Densities of states near the Fermi level across crystals that contain titanium

These are calculated values, not measured ones: densities of states near the Fermi level for 6 crystals that contain titanium, computed with optB88-vdW using SIESTA. All geometries come from an earlier relaxation with PBEsol. The mean atomic mass is not a calculated result. It follows directly from the chemical formula.

```
crystal,structure,mean atomic mass (u),DOS within 0.2 eV of the Fermi level (states/eV per atom)
HfTi2PbO6,P4/mmm,57.7,0.29
HfTiSi4,F222,56.4,0.34
TiGe2,Fddd,64.4,0.35
SrHfTi2O6,P4/mmm,45.8,0.46
TiNbO4,Cmmm,34.1,0.57
TiSiN,I4_1md,30.0,0.77
```

Of all entries, TiSiN has the highest density of states near the Fermi level (0.77 states/eV per atom), while the density of states near the Fermi level of HfTi2PbO6 is lowest (0.29 states/eV per atom). There is a tendency for the density of states near the Fermi level to be lower where the mean atomic mass is higher. Compare TiGe2 with HfTi2PbO6: at 64.4 u against 57.7 u, the mean atomic mass of TiGe2 is higher, while its density of states near the Fermi level of 0.35 states/eV per atom is higher than the 0.29 states/eV per atom of HfTi2PbO6. Of these crystals, 3 contain hafnium. Their mean density of states near the Fermi level is 0.36 states/eV per atom, while the others have a mean of 0.56 states/eV per atom.